Calculated ionisation energy and band gap of films with (0001) faces

Using GPAW at the HSE06@PBE level, we calculated the ionisation energy and band gap of 11 films with (0001) faces. The results are tabulated below. The geometries used here were obtained from an earlier relaxation with PBEsol.

```
crystal,crystal structure,film,ionisation energy (eV),band gap (eV)
K3Sb(0001),P6_3/mmc,21.4 Å,2.72,0.98
In2O3(0001),R-3c,14.6 Å,7.56,2.66
CaMg2Bi2(0001),P-3m1,22.8 Å,4.00,1.24
SiO2(0001),P3_121,5.5 Å,9.65,5.32
SiGe(0001),R-3m,"12.8 Å, H-capped",4.90,1.58
SnO2(0001),P3_221,8.3 Å,8.75,3.38
AlGaO3(0001),R-3,8.8 Å,7.96,5.52
SiSn(0001),P6_3/mmc,"13.8 Å, H-capped",4.81,1.04
GeO2(0001),P3_121,9.5 Å,9.61,5.41
Al2O3(0001),R-3c,8.7 Å,7.91,6.51
Lu2S3(0001),R-3c,9.0 Å,7.80,3.52
```

Sorting the table by band gap shows the ionisation energy generally increasing as well, with some exceptions. Al2O3(0001) and SiO2(0001) go against this tendency. Al2O3(0001) has the larger band gap (6.51 eV against 5.32 eV), yet its ionisation energy is lower (7.91 eV against 9.65 eV). Al2O3(0001) tops the table for band gap with 6.51 eV, while K3Sb(0001) comes last with 0.98 eV. The 6 crystals that contain oxygen have a mean band gap of 4.80 eV, compared with 1.67 eV for the rest.